Listed are 11 crystals that contain molybdenum with their minimum direct gaps, as calculated by PBEsol in GPAW 26.7.0. All calculations were performed on structures relaxed with PBE+D3(BJ). Mean atomic masses were determined from the formulae and are not outputs of the calculations.

```
crystal,structure,minimum direct gap (eV),mean atomic mass (u)
WMoTe4,Cm,0.94,131.7
WMoSe4,P-3m1,1.31,99.3
WMoSe4,Pmma,1.02,99.3
WMoSe2S2,P3m1,1.44,83.6
Mo2Se3S,P3m1,1.19,76.8
Mo2TeS3,P3m1,0.99,69.3
WMoS4,P-6m2,1.53,68.0
WMo2S6,Cm,1.22,63.1
Mo4SeS7,Cm,1.35,57.3
MoS2,P6_3/mmc,1.69,53.4
MoS2,R3m,1.77,53.4
```

On the whole, the mean atomic mass is lower where the minimum direct gap is larger, although the tendency is not strict. The tendency does not hold for WMoSe4 (P-3m1) compared with Mo2TeS3. With minimum direct gap values of 1.31 eV and 0.99 eV, their mean atomic masses are 99.3 u and 69.3 u, so the mean atomic mass of WMoSe4 (P-3m1) is higher. At the ends of the range of the minimum direct gap stand MoS2 (R3m) (1.77 eV) and WMoTe4 (0.94 eV). If the table is divided, the 8 crystals that contain sulfur give a mean minimum direct gap of 1.40 eV, and the others give 1.09 eV.